## Crystals of two elements and their effective electron mass and effective hole mass

The table below lists the effective electron mass and effective hole mass of 17 crystals of two elements, calculated with r2SCAN in GPAW 26.7.0. The crystal structures were relaxed beforehand with another method, PBEsol. The mean atomic mass column needs no calculation of the crystal. The formula fixes it.

```
crystal            electron mass (mₑ)  mean atomic mass (u)  hole mass (mₑ)
GeF2 (P2_12_12_1)               0.982                  36.9             1.7
CaBr2 (Pnnm)                    0.789                  66.6             1.0
OsAs2 (Pnnm)                    0.765                 113.4             1.1
SnF2 (P2_12_12_1)               0.648                  52.2             1.5
CaF2 (Pnnm)                     0.602                  26.0             4.6
BeO (wurtzite)                  0.583                  12.5             1.0
BaO2 (I4/mmm)                   0.537                  56.4             3.0
CdF2 (fluorite)                 0.393                  50.1             2.7
HgF2 (fluorite)                 0.319                  79.5             2.5
AlN (wurtzite)                  0.310                  20.5             0.7
Ga2O3 (R-3c)                    0.243                  37.5             1.4
B6Sb (R-3m)                     0.216                  26.7             0.5
ZnS (P6_3mc)                    0.201                  48.7             0.4
CdS (P6_3mc)                    0.156                  72.2             0.4
PtAs2 (Pa-3)                    0.125                 115.0             0.2
CdSe (wurtzite)                 0.099                  95.7             0.3
InP (zinc blende)               0.078                  72.9             0.2
```

Take the 5 crystals that contain fluorine. Their mean effective hole mass is 2.6 mₑ, against 0.8 mₑ for the others. As a rule, the larger the effective hole mass, the larger the effective electron mass, though not without exceptions. CaBr2 and CdF2 break the rule: CdF2 has a larger effective hole mass (2.7 mₑ against 1.0 mₑ) and still a smaller effective electron mass (0.393 mₑ against 0.789 mₑ).